### Crystals of space group P4/mmm: elastic constant C12 and Young's modulus

We calculated the elastic constant C12 and Young's modulus of 9 crystals of space group P4/mmm. The method was SevenNet-0, and the program was SevenNet.

| crystal | C12 (GPa) | Young's modulus (GPa) |
|---|---|---|
| Cs6IBrO2 | 10.0 | 19 |
| K4HBr3 | 12.1 | 21 |
| K6IBrO2 | 9.7 | 32 |
| Pb2SbF | 53.1 | 34 |
| CdPd | 100.3 | 55 |
| LiAgO | 37.3 | 92 |
| SrNb2PbO6 | 100.8 | 159 |
| Sr2TaSnO6 | 58.7 | 180 |
| LiGe2BiO6 | 100.9 | 230 |

The table shows a trend. When the Young's modulus is higher, the elastic constant C12 is mostly higher too. Compare K6IBrO2 and Cs6IBrO2: Young's modulus 32 GPa and 19 GPa, elastic constant C12 9.7 GPa and 10.0 GPa. Here the crystal with the higher Young's modulus has the lower elastic constant C12, against the trend. The elastic constant C12 averages 10.6 GPa over the 3 crystals that contain bromine. Over the other crystals it averages 75.2 GPa.